## Density of states near the Fermi level and formation energy of crystals of space group R-3m that contain platinum

We calculated the density of states near the Fermi level and formation energy of 9 crystals of space group R-3m that contain platinum with PBE. The calculations were run in VASP. The results are in the table. We did not calculate the mean atomic mass. It comes directly from the formula of each crystal.

```json
[
  {"crystal": "Pd2Pt3", "DOS within 0.2 eV of the Fermi level (states/eV per atom)": 1.905, "formation energy (eV/atom)": -0.03, "mean atomic mass (u)": 159.6},
  {"crystal": "PtRh", "DOS within 0.2 eV of the Fermi level (states/eV per atom)": 1.783, "formation energy (eV/atom)": 0.00, "mean atomic mass (u)": 149.0},
  {"crystal": "PtIr", "DOS within 0.2 eV of the Fermi level (states/eV per atom)": 1.387, "formation energy (eV/atom)": 0.08, "mean atomic mass (u)": 193.7},
  {"crystal": "Fe5Co3Pt2", "DOS within 0.2 eV of the Fermi level (states/eV per atom)": 1.188, "formation energy (eV/atom)": -0.03, "mean atomic mass (u)": 84.6},
  {"crystal": "In4AuPt", "DOS within 0.2 eV of the Fermi level (states/eV per atom)": 0.381, "formation energy (eV/atom)": -0.36, "mean atomic mass (u)": 141.9},
  {"crystal": "GaHg2PtPb2", "DOS within 0.2 eV of the Fermi level (states/eV per atom)": 0.380, "formation energy (eV/atom)": -0.05, "mean atomic mass (u)": 180.1},
  {"crystal": "Al7Pt", "DOS within 0.2 eV of the Fermi level (states/eV per atom)": 0.366, "formation energy (eV/atom)": -0.20, "mean atomic mass (u)": 48.0},
  {"crystal": "Zn2AuPtGe2", "DOS within 0.2 eV of the Fermi level (states/eV per atom)": 0.347, "formation energy (eV/atom)": -0.25, "mean atomic mass (u)": 111.3},
  {"crystal": "Al2Cu5Pt", "DOS within 0.2 eV of the Fermi level (states/eV per atom)": 0.270, "formation energy (eV/atom)": -0.27, "mean atomic mass (u)": 70.8}
]
```

Crystals with a higher formation energy mostly have a higher density of states near the Fermi level as well. This is a trend, not a strict rule. The trend does not hold for PtIr and Pd2Pt3. PtIr has a formation energy of 0.08 eV/atom and Pd2Pt3 one of -0.03 eV/atom. Still, the density of states near the Fermi level of PtIr is lower: 1.387 states/eV per atom against 1.905 states/eV per atom. Pd2Pt3 has the highest density of states near the Fermi level in the table, at 1.905 states/eV per atom. Al2Cu5Pt has the lowest density of states near the Fermi level, at 0.270 states/eV per atom.